Computed values of effective electron mass and minimum direct gap for crystals that contain silicon

The table lists the effective electron mass and minimum direct gap of 8 crystals that contain silicon, as calculated with PBE+D3 in Quantum ESPRESSO. The geometries used here come from a relaxation carried out beforehand with PBE.

```
crystal     structure  electron mass (mₑ)  minimum direct gap (eV)
Si2Ge3PbN8         Pm                 0.3                    1.204
MgSiAs2        Pna2_1                 0.4                    1.492
SiGe5N8           I-4                 0.2                    2.065
Si4SnC5          P3m1                 0.3                    2.417
SiGeO4           P2_1                 0.6                    4.042
LiSiNO         Pca2_1                 0.5                    5.441
SiO2           C222_1                 0.6                    5.575
Si2CO6             C2                 0.5                    6.274
```

The minimum direct gap broadly follows the effective electron mass: where the effective electron mass is larger, the minimum direct gap is mostly larger too. The tendency does not hold for every pair. For SiGeO4, the effective electron mass is larger than for Si2CO6 (0.6 mₑ and 0.5 mₑ), but the minimum direct gap is smaller (4.042 eV and 6.274 eV). The 4 crystals that contain oxygen have a mean minimum direct gap of 5.333 eV, while the others have a mean of 1.794 eV.